We calculated the band gaps for 8 crystals that contain cadmium with PBEsol+U in VASP 6.6.1. The results are given in the table. The calculations started from structures that had been relaxed with PBE. The mean atomic mass needed no calculation of the kind described above, since it followed from the formula alone.

| crystal | structure | band gap (eV) | mean atomic mass (u) |
|---|---|---|---|
| MgCdCo4O8 | F-43m | 2.3 | 35.7 |
| MgZn4CdO6 | Cm | 0.9 | 41.2 |
| CdTiO3 | R-3 | 3.0 | 41.7 |
| CdCo2O4 | spinel | 2.2 | 42.0 |
| AlCd2O4 | spinel | 0.0 | 45.1 |
| MgCd2CoO4 | P3m1 | 0.0 | 46.5 |
| MgCd2GeO4 | P3m1 | 0.0 | 48.2 |
| MgZn2Cd3O6 | Cm | 0.4 | 49.0 |

On the whole, the mean atomic mass was lower where the band gap was larger. One exception was MgZn2Cd3O6. Its band gap of 0.4 eV was larger than the 0.0 eV of AlCd2O4, but its mean atomic mass of 49.0 u was higher than the 45.1 u of AlCd2O4.